For 6 films with (110) faces, the electron affinity and minimum direct gap were calculated with vdW-DF-C09 using SIESTA 5.4.2, and the results are given in the table.

| crystal | crystal structure | film | electron affinity (eV) | minimum direct gap (eV) |
|---|---|---|---|---|
| KH(110) | rock salt | 15.9 Å | 0.41 | 2.945 |
| MgZnO2(110) | P4/mmm | 8.6 Å | 3.15 | 2.689 |
| CdTe(110) | zinc blende | 4.7 Å | 3.15 | 2.142 |
| GaAs(110) | zinc blende | 4.0 Å | 3.58 | 1.848 |
| InSb(110) | zinc blende | 13.8 Å | 3.97 | 0.488 |
| GaAgSe2(110) | I-42d | 6.3 Å | 4.28 | 1.512 |

Crystals with a larger minimum direct gap tend to have a smaller electron affinity. Counter to the trend, GaAgSe2(110) shows an electron affinity of 4.28 eV, which is larger than the 3.97 eV found for InSb(110), even though GaAgSe2(110) has the larger minimum direct gap (1.512 eV against 0.488 eV). Values of the minimum direct gap range from 0.488 eV for InSb(110) to 2.945 eV for KH(110).